**Computed bulk modulus and minimum optical phonon frequency for crystals of two elements**

Take 15 crystals of two elements. Their bulk modulus and minimum optical phonon frequency, as listed below, were obtained from EAM calculations in LAMMPS.

```
crystal  structure  bulk modulus (GPa)  min. optical phonon at Γ (cm⁻¹)
FeNi4         C2/m              204.26                              193
Ta2Mo3        R-3m              231.02                              129
TaMo2        P-3m1              245.15                              125
TaW7         Im-3m              292.74                              118
Ta2W3         C2/m              258.20                               92
AgMo3         P2/m              185.76                               89
Ta5W3        Im-3m              229.30                               84
Ni2Pd    CdI2 type              144.53                               84
TaW6        I4/mmm              288.76                               80
Pd2Pt3      I4/mmm              257.32                               66
NiAg3         Cmmm              117.35                               58
CuAg        P2_1/m              128.24                               55
WMo3          Cmme              275.97                               54
FePt5        P-3m1              255.65                               37
Al3Cu5       P-6m2              103.74                              -81
```

- For these crystals, the bulk modulus and the minimum optical phonon frequency show no clear link.
- Take the 3 crystals that contain silver as one group. Their bulk modulus averages 143.78 GPa. Everything else averages 232.22 GPa.
- In the table, TaW7 has the highest bulk modulus. That value is 292.74 GPa. At the other end sits Al3Cu5, with 103.74 GPa.

The table lists the phonon frequencies. Any negative value in it is really an imaginary frequency. Where one shows up, the structure is not stable in this form.